**Shear modulus, bulk modulus and transverse speed of sound across crystals of four elements**

This covers 11 crystals of four elements. The shear modulus, bulk modulus and transverse speed of sound in the table were all obtained from SevenNet-0+D3(BJ) calculations in SevenNet.

| crystal | structure | shear modulus (GPa) | bulk modulus (GPa) | transverse speed of sound (km/s) |
|---|---|---|---|---|
| Na3AlSiSe | Ima2 | 9.72 | 28 | 2.04 |
| RbK3Ni2O4 | Amm2 | 13.78 | 30 | 2.10 |
| ZrTi3S4O4 | Cm | 15.10 | 30 | 2.18 |
| Al4GaSb2P3 | R3m | 22.20 | 66 | 2.46 |
| Ba2Hf2S5O | I4/mmm | 40.88 | 83 | 2.63 |
| Y2AlGaO6 | R3 | 78.61 | 148 | 3.71 |
| Al2GaInO6 | Cm | 60.39 | 152 | 3.45 |
| YScInN3 | P3m1 | 78.72 | 159 | 3.52 |
| Zn2SiSnO6 | R3 | 40.88 | 166 | 2.61 |
| ScAlInN3 | P3m1 | 85.41 | 189 | 3.81 |
| Al2GaB3N6 | Cm | 112.34 | 252 | 5.27 |

As a rule, a higher shear modulus goes along with a higher bulk modulus in this table, though it doesn't hold for every pair. Y2AlGaO6 doesn't fit that tendency. Its shear modulus is higher than that of Zn2SiSnO6 (78.61 GPa against 40.88 GPa), yet its bulk modulus is lower (148 GPa against 166 GPa). The bulk modulus ranges from 28 GPa for Na3AlSiSe up to 252 GPa for Al2GaB3N6. Averaged over the 3 crystals that contain nitrogen, the bulk modulus is 200 GPa, compared with 88 GPa for the others.